### Crystals that contain iridium compared by formation energy and Fermi velocity

This table holds formation energy and Fermi velocity for 10 crystals that contain iridium. The values come from PBEsol calculations run in Quantum ESPRESSO. Unlike the other columns, the mean atomic mass comes from the formula and was not calculated.

| crystal | structure | formation energy (eV/atom) | mean atomic mass (u) | mean Fermi velocity (×10⁵ m/s) |
|---|---|---|---|---|
| Co3Ir | P4/mmm | 0.079 | 92 | 2.92 |
| Cu3Ir | Pmm2 | 0.113 | 96 | 3.81 |
| TaAl2Ir | I-4m2 | -0.430 | 107 | 3.50 |
| Cu2AgIr | C2/m | 0.242 | 107 | 3.99 |
| Ir2SiGe | Heusler | -0.140 | 121 | 3.51 |
| LiIr2Sn | Heusler | -0.254 | 128 | 9.34 |
| PtIrWMo | Pmmm | -0.293 | 167 | 4.86 |
| HfTlIrRu | F-43m | -0.288 | 169 | 4.03 |
| RhIr3 | I4/mmm | -0.013 | 170 | 5.64 |
| PtIr | Pmmn | 0.041 | 194 | 4.00 |

Of all entries, LiIr2Sn has the highest Fermi velocity (9.34 ×10⁵ m/s) and Co3Ir the lowest Fermi velocity (2.92 ×10⁵ m/s). In most pairs, the crystal with the higher mean atomic mass also has the higher Fermi velocity. An exception appears with PtIr (mean atomic mass 194 u, Fermi velocity 4.00 ×10⁵ m/s) and LiIr2Sn (mean atomic mass 128 u, Fermi velocity 9.34 ×10⁵ m/s): the crystal with the higher mean atomic mass, PtIr, has the lower Fermi velocity.